**Crystals that contain phosphorus: band gaps**

Values of band gaps for 15 crystals that contain phosphorus are given below. They were calculated with GPAW at the revPBE+D3(BJ) level. The crystal structures were relaxed beforehand with PBE. Mean atomic masses are given from the formula and are not calculation results. These calculations do not tell us whether each crystal can be made. Some of them exist only on paper.

| crystal | structure | band gap (eV) | mean atomic mass (u) |
|---|---|---|---|
| SrLi2MgP2O8 | P-3 | 5.90 | 22.55 |
| CaLi2MgP2O8 | P-3 | 5.79 | 19.16 |
| Li2MgPbP2O8 | P-3 | 4.92 | 31.09 |
| AlGa5P6 | Cm | 1.75 | 46.79 |
| Ga4AsP3 | Amm2 | 1.23 | 55.84 |
| InP | wurtzite | 0.60 | 72.90 |
| AlGa4Sb2P3 | Cm | 0.59 | 64.23 |
| B5SbP4 | Imm2 | 0.51 | 29.97 |
| Ga4SbP3 | P-43m | 0.45 | 61.70 |
| Ga3InAsP3 | Amm2 | 0.44 | 61.48 |
| Ga4Sb3P | P-43m | 0.00 | 84.39 |
| LuAuPF | R3m | 0.00 | 105.48 |
| Ga2In2Sb3P | C2 | 0.00 | 95.67 |
| In5SbP4 | Imm2 | 0.00 | 81.98 |
| Al2Sb2AsP3 | Amm2 | 0.00 | 58.17 |

The mean atomic mass and the band gap tend to move in opposite directions in this table. An exception: InP has a higher mean atomic mass than Al2Sb2AsP3 (72.90 u against 58.17 u), yet its band gap of 0.60 eV is larger than the 0.00 eV of Al2Sb2AsP3.